# Crystals that contain vanadium: minimum direct gap and formation energy

For 8 crystals that contain vanadium I ran PBEsol calculations in VASP. The table gives the resulting minimum direct gap and formation energy. I took the mean atomic mass from the formula, not from the calculations. These results say nothing about whether each crystal can actually be made, and some have never left paper.

| crystal | minimum direct gap (eV) | mean atomic mass (u) | formation energy (eV/atom) |
|---|---|---|---|
| TaVO5 (Pm) | 1.32 | 44.6 | -2.55 |
| VCoNiSi3 (R3m) | 0.85 | 42.1 | -0.51 |
| TiVO3 (R3c) | 0.49 | 29.4 | -2.75 |
| K2Li8NbVO10 (P1) | 2.22 | 19.9 | -2.24 |
| La2NbVO8 (I-4) | 3.20 | 45.8 | -3.17 |
| Ta3VO10 (P4mm) | 0.19 | 53.8 | -2.59 |
| Ta3VSe10 (Amm2) | 0.20 | 98.8 | -0.27 |
| Li7VO6 (R3) | 1.84 | 14.0 | -2.09 |

There is no obvious link between the minimum direct gap and the formation energy in these data. Of all entries, Ta3VSe10 has the highest formation energy (-0.27 eV/atom) and La2NbVO8 the lowest (-3.17 eV/atom).